# Crystals of space group P3: Debye temperature, density and longitudinal speed of sound

Below are 10 crystals of space group P3. We calculated their Debye temperature, density and longitudinal speed of sound with PET-MAD-S 1.6, using UPET.

| crystal | elastic Debye temperature (K) | density (g/cm³) | longitudinal speed of sound (km/s) |
|---|---|---|---|
| CsRbNa2Be2F8 | 234.34 | 3.0 | 3.7 |
| Na3Sc3Ag6AsP5 | 322.08 | 5.4 | 4.6 |
| Y6AlGaCd2S14 | 338.55 | 4.2 | 4.9 |
| Ta3Nb3CN2 | 411.49 | 11.7 | 5.6 |
| Ta3Nb3C2N | 408.75 | 11.5 | 5.6 |
| Si6Ge2Sn3C | 397.62 | 4.4 | 5.7 |
| ZrHf2W3N6 | 509.01 | 12.9 | 6.2 |
| Si6GeSn3C2 | 448.17 | 4.5 | 6.2 |
| Zr2HfW3N6 | 530.31 | 11.8 | 6.5 |
| Al2Ga3InAsN5 | 555.69 | 5.5 | 7.0 |

Crystals with a higher Debye temperature tend to have a higher density as well. Not all crystals follow it. Si6Ge2Sn3C has a higher Debye temperature than Na3Sc3Ag6AsP5, 397.62 K versus 322.08 K. Its density, however, is lower: 4.4 g/cm³ versus 5.4 g/cm³. 5 crystals in the table contain nitrogen. Their mean density is 10.7 g/cm³. For the others, the mean is 4.3 g/cm³. Of all crystals in the table, ZrHf2W3N6 has the highest density (12.9 g/cm³). CsRbNa2Be2F8 has the lowest density (3.0 g/cm³).